## Table of shear modulus, Poisson's ratio and Debye temperature, crystals that contain niobium

Here are shear modulus, Poisson's ratio and Debye temperature of 13 crystals that contain niobium. Every number comes from a PET-MAD-S 1.6+D3(BJ) calculation in UPET 0.3.1.

```
crystal     structure  shear modulus (GPa)  Poisson's ratio  elastic Debye temperature (K)
TaNbN2           Imm2               231.02           0.1928                         662.20
TaNbP2             P1               102.77           0.2515                         448.60
TaNbP2             C2               102.57           0.2510                         448.08
Ta2Nb4AsP5       Imm2               101.10           0.2524                         456.49
TaNbBi2          Imm2                67.99           0.2693                         270.85
NbIrS          Pmn2_1                63.59           0.3217                         324.55
TaNb2VO10          P1                48.90           0.3341                         434.61
CaNb2O6          C2/m                48.53           0.2907                         463.70
ScNbF8           Amm2                34.46           0.1921                         419.05
NbGaF8           Cmmm                33.71           0.1792                         400.47
NbInF8           Amm2                31.59           0.2220                         364.10
NbAg3S4         P-43m                13.49           0.2586                         198.16
Li2NbAgS4       P-42m                 9.41           0.2630                         208.18
```

- The Debye temperature of TaNbN2 is the highest in the set (662.20 K), and that of NbAg3S4 is the lowest (198.16 K).
- Crystals with a higher Debye temperature tend to have a higher shear modulus as well, though not without exceptions.
- Compare ScNbF8 with TaNbBi2: Debye temperature 419.05 K against 270.85 K, so ScNbF8 has the higher Debye temperature. Its shear modulus, 34.46 GPa, is still lower than the 67.99 GPa of TaNbBi2.
- CaNb2O6 and TaNbP2 (C2) are another exception: CaNb2O6 has the higher Debye temperature (463.70 K against 448.08 K), yet its shear modulus is lower (48.53 GPa against 102.57 GPa).